Mean nearest-neighbour distance and density of crystals with the half-Heusler structure

We report here the mean nearest-neighbour distance and density of 14 crystals with the half-Heusler structure, as calculated at the MACE-MPA-0 level in MACE. The mean atomic mass given in the table is derived from the composition alone and is not a result of the calculations.

| crystal | mean nearest-neighbour distance (Å) | density (g/cm³) | mean atomic mass (u) |
|---|---|---|---|
| ErPtBi | 2.8937 | 12.715 | 190 |
| HfPtGe | 2.6709 | 12.630 | 149 |
| ZrPtGe | 2.6826 | 10.026 | 120 |
| TiIrAs | 2.5826 | 9.862 | 105 |
| TiPtGe | 2.5962 | 9.726 | 105 |
| ZrPtSi | 2.6505 | 9.106 | 105 |
| ErAlAu | 2.8520 | 9.095 | 130 |
| CeCuBi | 2.9171 | 8.964 | 138 |
| TiFeTe | 2.5160 | 7.832 | 77 |
| CePdSn | 2.9319 | 7.815 | 122 |
| ZnCuN | 2.2268 | 6.981 | 48 |
| NiGeC | 2.2447 | 6.835 | 48 |
| AlInC | 2.4928 | 5.355 | 51 |
| LiMgP | 2.5934 | 1.924 | 21 |

Of the crystals considered, ErPtBi has the highest density, at 12.715 g/cm³, whereas LiMgP, at 1.924 g/cm³, has the lowest. The density and the mean atomic mass broadly increase together across the table. The comparison of TiIrAs with CeCuBi runs counter to this trend. Although TiIrAs has the higher density of the two (9.862 g/cm³ against 8.964 g/cm³), its mean atomic mass is lower (105 u against 138 u). Although its atoms are heavier, CeCuBi is the less dense of the two because they take up more room, 25.48 Å³ per atom against 17.68 Å³ for TiIrAs. The series TiPtGe 9.726 g/cm³, ZrPtGe 10.026 g/cm³, HfPtGe 12.630 g/cm³ differs only in one element, taken successively down a group, and the density rises monotonically along it. Averaged over the 5 crystals that contain platinum, the density is 10.841 g/cm³. For the other crystals the mean is 7.185 g/cm³.